Calculated band gaps for crystals of three elements

Calculated data: band gaps of 8 crystals of three elements. Method: r2SCAN0. Program: VASP. Structures were relaxed with PBE before these calculations. Mean atomic mass does not depend on the calculations. The formula fixes it.

| crystal | structure | mean atomic mass (u) | band gap (eV) |
|---|---|---|---|
| Rb5AgSe3 | P-62m | 86 | 2.5 |
| ScGaN2 | R-3m | 36 | 3.8 |
| Al2In3As5 | Imm2 | 77 | 1.8 |
| BaPdF4 | I4/mcm | 53 | 4.7 |
| GaTlTe2 | I4/mcm | 132 | 1.9 |
| LaTaO4 | Cmmm | 64 | 4.9 |
| BaTiO3 | Amm2 | 47 | 4.9 |
| HgZnTe2 | R3m | 130 | 1.5 |

A higher mean atomic mass mostly goes with a smaller band gap in this table. LaTaO4 goes against this: its mean atomic mass is higher than that of ScGaN2 (64 u against 36 u), yet its band gap is larger (4.9 eV against 3.8 eV).